For 8 crystals that contain oxygen, the density and volume per atom given here were computed with MACE-MPA-0, using MACE. Unlike the other columns, the mean atomic mass comes from the formula alone and not from the calculations.

| crystal | structure | mean atomic mass (u) | density (g/cm³) | volume per atom (Å³) |
|---|---|---|---|---|
| Ba2Al3GaO8 | P3 | 39.52 | 4.2 | 15.78 |
| La2LuYO6 | P3m1 | 63.77 | 7.1 | 14.88 |
| BaSrScNbO6 | R3 | 45.88 | 5.4 | 14.05 |
| ScTaGe2O6 | Pmm2 | 46.72 | 5.6 | 13.88 |
| Li8WSnO8 | P-1 | 27.00 | 3.9 | 11.62 |
| MgCr4O8 | F-43m | 27.71 | 4.1 | 11.24 |
| Ru2O3 | C2/c | 50.03 | 7.8 | 10.64 |
| MgNiO2 | P-3m1 | 28.75 | 4.9 | 9.68 |

Of the crystals in the table, Ru2O3 has the highest density, at 7.8 g/cm³, and Li8WSnO8 has the lowest, at 3.9 g/cm³. There is a broad tendency for the mean atomic mass to follow the density, so that a higher density mostly comes with a higher mean atomic mass. Not every pair follows it, however. For Ru2O3 the density is 7.8 g/cm³ and for La2LuYO6 it is 7.1 g/cm³, so Ru2O3 has the higher density, but its mean atomic mass of 50.03 u is lower than the 63.77 u found for La2LuYO6. The atoms of La2LuYO6 are heavier than those of Ru2O3, yet La2LuYO6 is less dense. The explanation is the volume per atom, which is 14.88 Å³ for La2LuYO6 and only 10.64 Å³ for Ru2O3.

It should be kept in mind that calculations like these cannot tell whether all of the crystals are realisable, and some have never been made.